# Computed ionisation energy, mean nearest-neighbour distance and band gap of films with (001) faces

The following ionisation energy, mean nearest-neighbour distance and band gap values were obtained from Quantum ESPRESSO 7.5 calculations with PBEsol. The set comprised 8 films with (001) faces.

```
crystal,crystal structure,film,ionisation energy (eV),mean nearest-neighbour distance (Å),band gap (eV)
Os3Se4S2(001),–,"9 Å, S at the surface",4.96,2.364,0.236
PbSe(001),rock salt,12.3 Å,4.45,2.864,0.841
TiO2(001),I4_1/amd,14.3 Å,6.24,1.928,1.410
ZrO2(001),P4_2/mnm,4.8 Å,4.70,2.000,2.557
MgS(001),rock salt,10.4 Å,5.58,2.550,2.890
Zr2Hf3O10(001),–,"8 Å, Zr at the surface",5.09,2.001,3.058
YVO4(001),I4_1/a,5.6 Å,7.33,1.796,3.192
HfO2(001),–,"8 Å, O at the surface",7.26,1.987,4.263
```

The largest band gap in the table belonged to HfO2(001), at 4.263 eV, and the smallest to Os3Se4S2(001), at 0.236 eV. As a rule, where the ionisation energy was higher, the band gap was larger too.

The trend did not hold for TiO2(001) compared with Zr2Hf3O10(001). Although TiO2(001) had the higher ionisation energy (6.24 eV versus 5.09 eV), its band gap (1.410 eV) was smaller than that of Zr2Hf3O10(001) (3.058 eV). The mean band gap was 2.896 eV among the 5 crystals that contain oxygen and 1.322 eV among the rest.